The table below lists the effective hole mass and lattice parameter a of 6 crystals of space group P-6m2, as calculated with PBE+D3 in CP2K.

\begin{tabular}{lrr}
\hline
crystal & hole mass (mₑ) & a (Å) \\
\hline
SrCaO2 & 0.8 & 3.448 \\
Al2SeS & 0.5 & 3.660 \\
GaS & 0.4 & 3.615 \\
GaSe & 0.2 & 3.809 \\
In2SeS & 0.1 & 3.989 \\
GaTe & 0.1 & 4.133 \\
\hline
\end{tabular}

In GaS 0.4 mₑ, GaSe 0.2 mₑ, GaTe 0.1 mₑ, where one element is exchanged for successive members of the same group, the effective hole mass drops from each compound to the next. In general, the effective hole mass is smaller where the lattice parameter a is larger.

A counterexample is Al2SeS, whose lattice parameter a (3.660 Å) is larger than that of GaS (3.615 Å) but whose effective hole mass (0.5 mₑ) is larger than the value for GaS (0.4 mₑ). For the subset of 3 crystals that contain gallium, the average effective hole mass amounts to 0.2 mₑ, whereas the other crystals average 0.5 mₑ.